## Calculated product of resistivity and mean free path, formation energy, electron mean free path at 300 K and Drude plasma energy of crystals that contain tungsten

Using the unnamed code with PBEsol, the product of resistivity and mean free path, formation energy, electron mean free path at 300 K and Drude plasma energy were calculated for 15 crystals that contain tungsten, and the table below gives the values.

```
crystal  structure  resistivity × mean free path (×10⁻¹⁶ Ω m²)  formation energy (eV/atom)  electron mean free path at 300 K (nm)  Drude plasma energy (eV)
NbWGe4      P4/mmm                                      19.255                      −0.214                                   10.9                      3.92
TaW2Mo     Heusler                                       8.486                      −0.079                                   18.8                      7.28
Ru2WMo      P4/mmm                                       4.457                       0.061                                    4.1                      8.71
NbWC2         Imm2                                       9.668                      −0.219                                    4.1                      4.58
TaWC2         Imm2                                       9.857                      −0.250                                    3.6                      4.49
NbW4          R-3m                                       8.895                      −0.059                                   23.0                      7.24
WP         WC type                                      10.245                      −0.499                                   10.9                      6.03
NbW2CN2         Cm                                      12.225                      −0.668                                    8.2                      4.65
Ta2IrW     Heusler                                       9.161                      −0.299                                    3.7                      5.46
Ta3W2       I4/mmm                                       6.225                      −0.087                                    8.5                      7.36
Pt2W          Cmcm                                      17.212                      −0.368                                    9.5                      3.81
TaWN2         Imm2                                      10.251                      −0.826                                    5.3                      5.36
WP       NiAs type                                      10.163                      −0.432                                    6.2                      6.08
ReW      CsCl type                                       4.853                       0.102                                    2.5                      8.70
WMoC        Pmn2_1                                       8.175                      −0.157                                    4.3                      5.99
```

Where the Drude plasma energy is higher, the product of resistivity and mean free path is mostly smaller. For WP (WC type) and NbWC2 the tendency does not hold. With 6.03 eV, the Drude plasma energy of WP (WC type) is higher than the 4.58 eV of NbWC2, yet its product of resistivity and mean free path, 10.245 ×10⁻¹⁶ Ω m², is larger than 9.668 ×10⁻¹⁶ Ω m². The 3 crystals that contain molybdenum have a mean Drude plasma energy of 7.33 eV, the others one of 5.64 eV. At one end of the range lies Ru2WMo, with a Drude plasma energy of 8.71 eV. At the other lies Pt2W, with 3.81 eV.